# On the maximum gap near the Fermi level and defect formation energy of point defects in crystals that contain lithium

For 15 point defects in crystals that contain lithium, the maximum gap near the Fermi level and defect formation energy were calculated with PBE in VASP, and the results are collected in the following table.

```
crystal     crystal structure                                               defect  max. gap near the Fermi level (eV)  defect formation energy (eV)
Li2ZnSeO               P4/mmm                  Zn-on-Li antisite, cell of 40 atoms                                 0.3                         2.071
LiAg3O2                  Ibam                     O interstitial, cell of 25 atoms                                 0.2                         1.245
LiAlW2O8                   P2                     W interstitial, cell of 25 atoms                                 1.4                         2.959
LiBeAs                 P4/nmm                         Be vacancy, cell of 47 atoms                                 1.1                         1.142
Li2BiAsO6                  R3                  Li-on-As antisite, cell of 40 atoms                                 0.7                         6.510
LiTaO3                    R3c                    Li interstitial, cell of 41 atoms                                 3.4                        −0.132
Li2GeTeO6                  R3                         Ge vacancy, cell of 39 atoms                                 1.6                        10.521
NaLiO                P6_3/mmc                     O interstitial, cell of 25 atoms                                 3.3                        −0.351
LiInTe2                 I-42d                         Te vacancy, cell of 31 atoms                                 1.1                         1.730
Li2HfF6                 P-31m                  Hf-on-Li antisite, cell of 27 atoms                                 4.7                         5.512
SrLi2Nb2O7               Cmcm                     H interstitial, cell of 25 atoms                                 2.0                         0.745
Li2MnCl4               I4/mmm                  Li-on-Mn antisite, cell of 28 atoms                                 1.7                        −0.745
Li2TaNbO6                Amm2           O vacancy (next to 1 Nb), cell of 29 atoms                                 2.5                         5.325
Li2NbSbO6                  R3                  Li-on-Nb antisite, cell of 40 atoms                                 2.2                        11.654
Na2LiF3                 P-3m1  F vacancy (next to 3 Li and 3 Na), cell of 23 atoms                                 5.2                         6.701
```

The maximum gap near the Fermi level and the defect formation energy do not appear to be related in any clear way for the crystals listed here.

The defect energies refer to neutral defects, with atoms exchanged with the pure elements.